Listed below are the minimum direct gaps of 7 crystals of four elements. The numbers come from calculations with revPBE+D3 as the method and GPAW as the code. All calculations start from structures that were relaxed earlier with PBE. Unlike the other columns, the mean atomic mass needs no calculation. It is fixed by the chemical formula.

```
crystal,mean atomic mass (u),minimum direct gap (eV)
MgHg3SeS3 (Pm),100.15,0.22
ZnCd2SeS2 (P3m1),72.22,1.15
SrAgOF (P4/nmm),57.62,0.43
Al2Ga3In3N8 (P3m1),44.98,0.49
AlGaIn2O6 (Cm),42.23,1.83
Al2Ga3InN6 (P-4m2),38.50,1.44
Al2GaInN4 (Pm),36.82,1.62
```

Crystals with a higher mean atomic mass tend to have a smaller minimum direct gap. The mean atomic mass of ZnCd2SeS2 is higher than that of SrAgOF, 72.22 u compared with 57.62 u, and still its minimum direct gap is larger: 1.15 eV for ZnCd2SeS2, 0.43 eV for SrAgOF.